# Computed substitution energy and maximum atomic spin moment of copper-doped crystals

We consider 19 copper-doped crystals. Their substitution energy and maximum atomic spin moment were computed in Quantum ESPRESSO 7.5 at the PBEsol level and are listed below.

\begin{tabular}{lrrrr}
\hline
crystal & crystal structure & defect & substitution energy (eV) & max. spin moment of an atom (μB) \\
\hline
MnAu & CsCl type & Cu-doped, cell of 32 atoms & -0.292 & 3.843 \\
MnGaNi & P6\_3/mmc & Cu-doped, cell of 36 atoms & 0.142 & 3.019 \\
MnNi3 & Cu3Au type & Cu-doped, cell of 32 atoms & 0.621 & 2.954 \\
MnNiSb & half-Heusler & Cu-doped, cell of 24 atoms & 0.821 & 3.632 \\
MnCO3 & R-3c & Cu-doped, cell of 40 atoms & 1.961 & 4.103 \\
ZnAl2O4 & Cmcm & Cu-doped, cell of 42 atoms & 2.138 & 0.605 \\
CdSnO3 & Pnma & Cu-doped, cell of 40 atoms & 2.236 & 0.568 \\
Mg2ZnO3 & P-3m1 & Cu-doped, cell of 24 atoms & 2.265 & 0.622 \\
BaTi2PbO6 & I4mm & Cu-doped, cell of 40 atoms & 2.372 & 0.553 \\
ZnGeO3 & R3c & Cu-doped, cell of 40 atoms & 2.458 & 0.627 \\
ZnCdO2 & P3m1 & Cu-doped, −0.75\% biaxial strain in the (0001) plane, cell of 36 atoms & 2.579 & 0.568 \\
Zn3CdO4 & Pm & Cu-doped, cell of 32 atoms & 2.596 & 0.572 \\
MgZnO2 & P3m1 & Cu-doped, cell of 32 atoms & 2.632 & 0.566 \\
ScZnAlO4 & R3m & Cu-doped, cell of 28 atoms & 2.670 & 0.585 \\
ScTaPb2O6 & Amm2 & Cu-doped, cell of 40 atoms & 2.888 & 0.558 \\
Mg2SiSnN4 & I-4 & Cu-doped, cell of 32 atoms & 3.647 & 0.452 \\
MgO & rock salt & Cu-doped, cell of 32 atoms & 5.097 & 0.620 \\
Al2O3 & R-3c & Cu-doped, cell of 40 atoms & 7.171 & 0.939 \\
HfO2 & P2\_1/c & Cu-doped, cell of 24 atoms & 11.976 & 0.385 \\
\hline
\end{tabular}

An inverse trend is visible. Crystals with a higher substitution energy mostly show a smaller maximum atomic spin moment. Compare Cu-doped Al2O3 and Cu-doped BaTi2PbO6. The substitution energy of Cu-doped Al2O3 is higher, at 7.171 eV against 2.372 eV. Yet its maximum atomic spin moment is larger: 0.939 μB against 0.553 μB. Consider the 5 crystals that contain manganese. Their mean maximum atomic spin moment is 3.510 μB. The remaining crystals average 0.587 μB. All defects considered here are neutral. Energies are given for atoms exchanged with the pure elements.